## Crystals of four elements, calculated volume per atom, effective electron mass and minimum direct gap

Each row gives volume per atom, effective electron mass and minimum direct gap for one of 8 crystals of four elements. The values come from PBE calculations in GPAW. Densities from PBE are usually slightly too low, because the volumes are slightly larger than measured.

```
crystal      structure  volume per atom (Å³)  electron mass (mₑ)  minimum direct gap (eV)
GaCuSeS     I2_12_12_1                21.062                0.07                    0.288
Sr2HfSi2O8        P4bm                14.839                0.47                    3.876
TaPbSbO6         F-43m                13.986                0.36                    2.669
SrTaSbO6         F-43m                13.874                0.37                    2.820
Mg2TaAlO6       P4/mmm                11.472                0.33                    2.561
LaAl2BiO6       P4/mmm                11.055                0.42                    3.125
LaLuAl2O6         Imm2                10.810                0.93                    4.452
SiPbB2O6           R-3                10.744                1.45                    4.639
```

- GaCuSeS has the largest volume per atom in the table, at 21.062 Å³. SiPbB2O6 has the smallest, at 10.744 Å³.
- In most cases, the crystal with the larger volume per atom has the smaller minimum direct gap.
- Sr2HfSi2O8 and Mg2TaAlO6 go against this tendency. Sr2HfSi2O8 has the larger volume per atom of the two (14.839 Å³ against 11.472 Å³). Yet its minimum direct gap is larger: 3.876 eV against 2.561 eV.
- Splitting the table, the 3 crystals that contain aluminium average 11.112 Å³ in volume per atom. The others average 14.901 Å³.